## Results for films with (0001) faces, density of states near the Fermi level and work function

This table covers 9 films with (0001) faces. For each, the density of states near the Fermi level and work function were computed with r2SCAN. GPAW was used. For the structures, an earlier relaxation with PBEsol was used.

| crystal | crystal structure | film | DOS within 0.2 eV of the Fermi level (states/eV per atom) | work function (eV) |
|---|---|---|---|---|
| Al(0001) | – | 7 Å, Al at the surface | 0.328 | 3.909 |
| NbSi2(0001) | – | 9 Å, Nb at the surface | 0.710 | 3.976 |
| InAg2(0001) | – | 8 Å, Ag at the surface | 0.346 | 4.174 |
| Zn(0001) | hcp | 21.6 Å | 0.171 | 4.232 |
| Li3Ga2(0001) | R-3m | 9.2 Å | 0.403 | 4.313 |
| TaGe2(0001) | P6_222 | 9.0 Å | 0.625 | 4.381 |
| Ag(0001) | – | 10 Å, Ag at the surface | 0.281 | 4.418 |
| Cu(0001) | – | 8 Å, Cu at the surface | 0.344 | 4.838 |
| Pd(0001) | hcp | 4.6 Å | 1.979 | 5.206 |

At the top of the range in work function stands Pd(0001), with 5.206 eV. At the bottom stands Al(0001), with 3.909 eV. A clear link between density of states near the Fermi level and work function is not seen here.